**Computed density and volume per atom of crystals that contain titanium**

The density and volume per atom of 9 crystals that contain titanium were calculated with optPBE-vdW in VASP and are listed below. Unlike the other columns, the mean atomic mass is not a result of the calculations but of the formula.

```
crystal     structure  density (g/cm³)  mean atomic mass (u)  volume per atom (Å³)
TiCoSiGe       Pmn2_1            6.209                  51.9                  13.9
TiAu2          I4/mmm           14.057                 147.3                  17.4
TiSn2Se4S2      P-3m1            4.854                  73.9                  25.3
TiVN2          P4/mmm            5.695                  31.7                   9.2
Ti6AlNi          Pm-3            4.873                  46.6                  15.9
ZrTi            P-6m2            5.663                  69.5                  20.4
Ti2AlC       P6_3/mmc            3.969                  33.7                  14.1
TiMo2Se4S2      P-3m1            5.507                  68.9                  20.8
TiAuPd           Cmme           11.760                 117.1                  16.5
```

Crystals with a higher mean atomic mass mostly have a larger volume per atom as well. TiAuPd and TiMo2Se4S2 go against this. TiAuPd has the higher mean atomic mass (117.1 u against 68.9 u), yet its volume per atom is smaller: 16.5 Å³ against 20.8 Å³. Volume per atom: maximum 25.3 Å³ (TiSn2Se4S2), minimum 9.2 Å³ (TiVN2).